This table gives computed bulk modulus, density and minimum optical phonon frequency for 11 crystals of three elements. The calculations used PBE as implemented in VASP.

| crystal | structure | bulk modulus (GPa) | density (g/cm³) | min. optical phonon at Γ (cm⁻¹) |
|---|---|---|---|---|
| Cs2BrCl | P4/mmm | 13.4 | 4.0 | 30.81 |
| LiAgCl2 | P3m1 | 24.1 | 3.2 | 42.59 |
| Ga2InSb3 | P6_3mc | 41.0 | 5.3 | 24.79 |
| Cd2PbSe3 | P-3m1 | 55.4 | 7.2 | 32.12 |
| Al3InP4 | P-43m | 76.7 | 3.0 | 97.39 |
| Si2GeC | P-4m2 | 113.0 | 3.8 | 150.00 |
| Zn2In2O5 | P6_3/mmc | 132.6 | 6.0 | 32.52 |
| ZnGeN2 | R-3m | 191.8 | 7.0 | 75.11 |
| TaNbC | P-3m1 | 240.3 | 11.2 | 74.53 |
| RhIrO4 | Cmmm | 249.7 | 9.2 | 157.72 |
| Ta2OsMo | Heusler | 266.1 | 16.4 | 157.63 |

At 16.4 g/cm³, Ta2OsMo shows the highest density of the set. Al3InP4 shows the lowest, with 3.0 g/cm³. We observe a positive trend between the bulk modulus and the density. Exceptions may occur. Al3InP4 and Cs2BrCl form an exception. Al3InP4 leads in bulk modulus, with 76.7 GPa against 13.4 GPa. Its density is lower nonetheless, with 3.0 g/cm³ against 4.0 g/cm³.